Below are 8 nitrogen-doped crystals. For each, gap between filled and empty levels and substitution energy were calculated with PBEsol, using the unnamed plane-wave code.

| crystal | crystal structure | defect | gap between filled and empty levels (eV) | substitution energy (eV) |
|---|---|---|---|---|
| WPbO4 | I4_1/a | N-doped, cell of 24 atoms | 0.000 | 4.86 |
| SrCu2S2 | I4/mmm | N-doped, cell of 25 atoms | 0.000 | 3.25 |
| Al3GaO6 | Cm | N-doped, cell of 40 atoms | 0.429 | 5.61 |
| Ba2ZrSnO6 | P4/mmm | N-doped, cell of 40 atoms | 0.287 | 5.29 |
| PdS | P4_2/m | N-doped, cell of 32 atoms | 0.000 | 3.20 |
| SiC | P6_3mc | N-doped, cell of 32 atoms | 0.000 | −0.26 |
| HfTiSe4 | Pc | N-doped, cell of 24 atoms | 0.000 | 1.02 |
| InCu7O4 | C2/m | N-doped, cell of 24 atoms | 0.000 | 2.53 |

N-doped Al3GaO6 has the highest substitution energy in the table, 5.61 eV. The lowest substitution energy belongs to N-doped SiC, with −0.26 eV. A higher substitution energy mostly goes with a larger gap between filled and empty levels. Split the table by whether the crystals contain oxygen. The 4 that do have a mean substitution energy of 4.57 eV. The others have a mean of 1.80 eV. All defects are neutral. Energies refer to exchange of atoms with the pure elements.